**Table: shear modulus, longitudinal speed of sound and formation energy of crystals of four elements**

I've put the shear modulus, longitudinal speed of sound and formation energy of 7 crystals of four elements into the table below. The figures come from PBEsol calculations run in the unnamed plane-wave code.

```
crystal,structure,shear modulus (GPa),longitudinal speed of sound (km/s),formation energy (eV/atom)
AgPdSnSb,P3m1,26.19,3.75,-0.2618
Zn2GePbP4,I-4,41.13,4.98,-0.0856
TaNbRu3W,P4mm,69.79,5.05,-0.0909
Ti4Ni3PtGe4,P-43m,81.92,5.92,-0.7675
ScGaIn2O6,P-6m2,67.27,6.63,-2.1725
TiTaVN3,P-6,165.77,7.68,-1.3271
TiSiN2O,Cc,44.35,7.69,-1.7599
```

TiSiN2O has the highest longitudinal speed of sound in the table, at 7.69 km/s, and AgPdSnSb the lowest, at 3.75 km/s. There is a general tendency for the formation energy to be lower where the longitudinal speed of sound is higher. Zn2GePbP4 has a higher longitudinal speed of sound than AgPdSnSb (4.98 km/s against 3.75 km/s), but its formation energy, -0.0856 eV/atom, is higher than that of AgPdSnSb, -0.2618 eV/atom. Bear in mind that these calculations say nothing about whether every one of these crystals can be made. Some are known only as predictions.